### Point defects in crystals that contain platinum compared by maximum shift of a host atom and outward shift of the neighbours

Each row of the table belongs to one of 7 point defects in crystals that contain platinum and gives maximum shift of a host atom and outward shift of the neighbours, calculated with EAM in LAMMPS 22 Jul 2025.

| crystal | crystal structure | defect | max. shift of a host atom (Å) | mean outward shift of neighbours (Å) |
|---|---|---|---|---|
| Pd2Pt | I4/mmm | Pd vacancy, cell of 26 atoms | 0.05 | -0.036 |
| FeCo2Ni4Pt | P-4m2 | Co-on-Fe antisite, cell of 32 atoms | 0.01 | 0.001 |
| Pd3Pt | Cu3Au type | Pd vacancy, cell of 31 atoms | 0.06 | -0.045 |
| FeNi6Pt | Fm-3m | Pt vacancy, cell of 31 atoms | 0.05 | -0.050 |
| Al6CuPt | P4/mmm | Al-on-Pt antisite, cell of 32 atoms | 0.04 | 0.020 |
| Fe6CoPt | R-3m | Fe-on-Pt antisite, cell of 32 atoms | 0.03 | -0.016 |
| CoNiPt | P3m1 | Co-on-Pt antisite, cell of 27 atoms | 0.03 | -0.026 |

Looking at the outward shift of the neighbours alone, the range runs from -0.050 Å for the Pt vacancy in FeNi6Pt to 0.020 Å for the Al-on-Pt antisite in Al6CuPt. The outward shift of the neighbours and the maximum shift of a host atom tend to move in opposite directions: a crystal whose outward shift of the neighbours is larger usually has a smaller maximum shift of a host atom. Against the trend, the maximum shift of a host atom of the Al-on-Pt antisite in Al6CuPt (0.04 Å) is larger than that of the Fe-on-Pt antisite in Fe6CoPt (0.03 Å), even though the outward shift of the neighbours of the Al-on-Pt antisite in Al6CuPt is larger, 0.020 Å against -0.016 Å.